## Distance to the site's neighbours and change in volume per atom computed for point defects in crystals that contain tungsten

For 14 point defects in crystals that contain tungsten, the distance to the site's neighbours and change in volume per atom were calculated at the PET-OMAD-S level using UPET 0.3.1. The results are collected in the following table.

```
crystal     crystal structure                                                              defect  mean distance to neighbours (Å)  change in volume (%)
WTeO6                     R-3  Nb-doped, +1% biaxial strain in the (0001) plane, cell of 32 atoms                             1.96                  0.74
Ti3WC4                   R-3m                                          Ta-doped, cell of 32 atoms                             2.17                  0.70
Ta2WMoC4                 Amm2                                           N-doped, cell of 24 atoms                             2.22                 -0.49
Nb2WSi3C6                P3m1                                          As-doped, cell of 48 atoms                             2.23                  2.87
NbW2CN2                  Amm2                                                               25% O                             2.23                  0.89
WMoC                 P2_12_12                                                               25% P                             2.31                  7.57
WC                    WC type                                          Bi-doped, cell of 36 atoms                             2.38                  2.63
WSiC2                  P6_3mc                                                              25% Bi                             2.51                 10.93
Ta2WMoSi8                Cmm2                                                              25% Nb                             2.65                  0.01
WSiGe                    I4mm                                                              20% Ta                             2.68                  1.32
Pt2W                     Immm                                          Ta-doped, cell of 27 atoms                             2.78                  0.44
WMo3Si4Ge4               P4mm                                          Bi-doped, cell of 24 atoms                             2.78                  4.09
W                         bcc                                                            12.5% La                             2.80                  7.05
TiWGe2                   Pmm2                                                            12.5% Ga                             2.80                 -0.13
```

Plotting the distance to the site's neighbours against the change in volume per atom for these entries gives no recognizable trend. Of all entries, WSiC2 with 25% Bi has the largest change in volume per atom (10.93 %) and N-doped Ta2WMoC4 the smallest (-0.49 %).